This entry records calculated formation energy, volume per atom, minimum optical phonon frequency and density of states at the Fermi level for 7 crystals of space group P2/m. All values were obtained with PBE+D3(BJ) as implemented in the unnamed code.

```
crystal    formation energy (eV/atom)  volume per atom (Å³)  min. optical phonon at Γ (cm⁻¹)  DOS at the Fermi level (states/eV per atom)
TiSnSe4                       −0.6804                  23.4                             49.1                                         0.29
HfSnSe2S2                     −0.9386                  23.9                             36.6                                         0.14
TaSnS4                        −0.8024                  21.4                             34.8                                         0.49
ZrSnSe4                       −0.7968                  25.2                             34.0                                         0.25
TaSnSe4                       −0.5428                  24.2                             29.1                                         0.49
HfPtTe4                       −0.4674                  27.1                            −80.0                                         0.36
NbPtS4                        −0.6504                  18.9                           −151.9                                         0.67
```

- The highest minimum optical phonon frequency in the table belongs to TiSnSe4, at 49.1 cm⁻¹. The lowest belongs to NbPtS4, at −151.9 cm⁻¹.
- In most cases, a crystal with a higher formation energy has a lower minimum optical phonon frequency.
- TiSnSe4 and TaSnS4 run against this tendency. TiSnSe4 has the higher formation energy of the two (−0.6804 eV/atom against −0.8024 eV/atom), yet its minimum optical phonon frequency is higher (49.1 cm⁻¹ against 34.8 cm⁻¹).

For clarity: imaginary phonon frequencies are recorded in the table as negative numbers. A structure with such frequencies is not stable in the form considered.